Calculated band gap, mean nearest-neighbour distance, density and formation energy of crystals that contain lead

The table below gives the band gap, mean nearest-neighbour distance, density and formation energy for 11 crystals that contain lead. All values were obtained from r2SCAN calculations carried out in VASP.

\begin{tabular}{lrrrrr}
\hline
crystal & structure & band gap (eV) & mean nearest-neighbour distance (Å) & density (g/cm³) & formation energy (eV/atom) \\
\hline
Na2SnPb & P6\_3/mmc & 0.000 & 3.1741 & 5.01 & -0.1651 \\
LaTaPb2O6 & Fm-3m & 2.068 & 2.2300 & 8.61 & -2.4193 \\
ZrHfSnPb3O9 & Pm & 3.239 & 2.1037 & 8.97 & -2.4150 \\
PbClF & P6\_3/mmc & 3.861 & 2.6877 & 6.87 & -1.9636 \\
Si3Ge2PbC2 & Amm2 & 0.000 & 2.0947 & 5.58 & 0.5014 \\
GePb4C3 & P-4m2 & 0.000 & 2.3796 & 8.92 & 1.1772 \\
Ge5Sn2Pb & R3m & 0.000 & 2.5897 & 5.98 & 0.1469 \\
Hg3Pb2Te4Se & Imm2 & 0.814 & 2.8251 & 7.22 & -0.2462 \\
PbSe2 & Pbcn & 0.294 & 2.6150 & 6.44 & -0.3448 \\
Th3FePt2Pb3 & P-6 & 0.000 & 2.9180 & 13.75 & -0.5468 \\
ZrSnPb2S6 & Cm & 1.494 & 2.4802 & 4.88 & -0.8283 \\
\hline
\end{tabular}

The band gap and the formation energy are inversely correlated: where the band gap is larger, the formation energy is usually lower. This trend is not without exceptions. PbClF has a larger band gap than LaTaPb2O6 (3.861 eV against 2.068 eV), yet its formation energy is higher (−1.9636 eV/atom against −2.4193 eV/atom). For the 3 crystals that contain germanium, we obtain a mean formation energy of 0.6085 eV/atom, while the rest average −1.1161 eV/atom. Values of the formation energy span the interval between −2.4193 eV/atom, found for LaTaPb2O6, and 1.1772 eV/atom, found for GePb4C3.